Results for crystals that contain bismuth: shear modulus and density

The following table gives calculated values for 11 crystals that contain bismuth: the shear modulus and density, obtained with MACE-MPA-0 in MACE.

```
crystal      structure  shear modulus (GPa)  density (g/cm³)
BiSb6As            R3m                   13            6.596
AlGaBi2         Pmc2_1                   17            6.466
K2TaBiO6        P4/mmm                   80            6.557
Al4BiSbAs2         R3m                   24            4.516
Li2AgBi           Cmcm                   15            6.324
Ga6BiSbAs4       P-4m2                   25            5.550
InAu2BiO4        P-3m1                   25            9.511
La4BiSbO4       P4/mmm                   30            6.796
Hf12CoAgBi4      P-62m                   46           13.263
Co3Bi2Te2         C2/m                   15            8.809
Ga3InBiAs3        Amm2                   21            5.711
```

Of the crystals in the table, Hf12CoAgBi4 has the highest density (13.263 g/cm³) and Al4BiSbAs2 has the lowest density (4.516 g/cm³). Comparing the density with the shear modulus, no clear pattern appears in these data. The calculations say nothing about whether all of these crystals can be made. Some of them have so far only been described on paper.